**Point defects in crystals that contain silicon: maximum shift of a host atom and outward shift of the neighbours**

Below are 11 point defects in crystals that contain silicon. For each, the table gives maximum shift of a host atom and outward shift of the neighbours, calculated with PET-OMAD-S+D3(BJ) in UPET 0.3.1.

```
crystal     crystal structure                                             defect  max. shift of a host atom (Å)  mean outward shift of neighbours (Å)
SiGeSnO6                   P1          O vacancy (site 5 of 6), cell of 26 atoms                           0.44                                  -0.3
ZrSi3Ge2N8                 Cc  Si-on-Ge antisite (site 2 of 2), cell of 28 atoms                           0.10                                  -0.1
IrSi                    P2_13                       Ir vacancy, cell of 31 atoms                           0.18                                   0.0
RuSi                    P2_13                       Si vacancy, cell of 31 atoms                           0.09                                   0.0
MoSi2                  P6_222                       Si vacancy, cell of 26 atoms                           0.15                                   0.0
W2MoSi6                  C222                 W-on-Mo antisite, cell of 36 atoms                           0.01                                   0.0
HfPtSi           half-Heusler                       Si vacancy, cell of 23 atoms                           0.06                                   0.1
Si5SnC6                  P3m1          C vacancy (site 5 of 6), cell of 47 atoms                           0.09                                   0.1
Si3Ge3N8                 R-3m  Ge-on-Si antisite (6-fold site), cell of 28 atoms                           0.07                                   0.1
SiC               zinc blende                       Si vacancy, cell of 53 atoms                           0.13                                   0.1
Si4GeC5                   R3m         Si vacancy (site 3 of 4), cell of 39 atoms                           0.23                                   0.2
```

In this table, maximum shift of a host atom and outward shift of the neighbours show no clear relation. Of all the crystals here, the O vacancy in SiGeSnO6 has the largest maximum shift of a host atom. Its value is 0.44 Å. The smallest maximum shift of a host atom is that of the W-on-Mo antisite in W2MoSi6, 0.01 Å.